Crystals of space group Pnma: density, Grüneisen parameter and entropy at 298 K

I ran 8 crystals of space group Pnma through VASP at the PBEsol level. The table gives their density, Grüneisen parameter and entropy at 298 K.

| crystal | density (g/cm³) | Grüneisen parameter at 300 K | entropy at 298 K (J/(K·mol of atoms)) |
|---|---|---|---|
| HfWSi | 13.34 | 1.62 | 29 |
| PtSi | 12.44 | 2.00 | 31 |
| HfRuSi | 11.00 | 1.56 | 30 |
| ZrPtSi | 10.83 | 1.94 | 29 |
| TlAgS | 8.30 | 0.87 | 51 |
| LaSi | 5.60 | 1.17 | 34 |
| Sr2Sn | 4.44 | 1.00 | 48 |
| Sr2Si | 3.51 | 1.20 | 41 |

HfWSi has the highest density, at 13.34 g/cm³. Sr2Si has the lowest, at 3.51 g/cm³. Crystals with a higher density mostly have a lower entropy at 298 K. It's a tendency, not a rule. ZrPtSi and PtSi are a counterexample. With 12.44 g/cm³ against 10.83 g/cm³, PtSi has the higher density. But its entropy at 298 K is higher: 31 J/(K·mol of atoms), against 29 J/(K·mol of atoms) for ZrPtSi.